The table below lists the density, density of states near the Fermi level and mean nearest-neighbour distance of 14 crystals of space group P3m1, as calculated with optB86b-vdW in VASP 6.6.1.

```
crystal,density (g/cm³),DOS within 0.2 eV of the Fermi level (states/eV per atom),mean nearest-neighbour distance (Å)
CuPtIrRu,16.389,1.0,2.639
Ta2Cu3Ag,12.120,0.6,2.686
InNiAgPd,9.964,0.6,2.665
TaWTeSe3,8.965,0.6,2.608
Nb3GeSnC3,6.127,0.5,2.187
HfWTe4,8.772,0.3,2.808
AlCu,5.455,0.3,2.555
Si2Ge2SnC,5.026,0.3,2.254
AlWCN,8.267,0.2,1.963
GeSeS,4.747,0.2,2.517
GeSnPb3C3,8.152,0.2,2.338
Sn3TeSe5,5.968,0.2,2.773
Ge7Pb,5.708,0.1,2.527
GaIn2Sb2As,5.469,0.1,2.675
```

- Among the crystals in the table, CuPtIrRu has the highest density, at 16.389 g/cm³, while GeSeS has the lowest, at 4.747 g/cm³.
- A higher density is usually accompanied by a higher density of states near the Fermi level in this table.
- Not every pair follows the trend. AlWCN, whose density is higher than that of AlCu (8.267 g/cm³ versus 5.455 g/cm³), has a density of states near the Fermi level of 0.2 states/eV per atom, which is lower than the 0.3 states/eV per atom found for AlCu.
- Averaged over the 3 crystals that contain copper, the density is 11.321 g/cm³. For the remaining crystals the average is 7.015 g/cm³.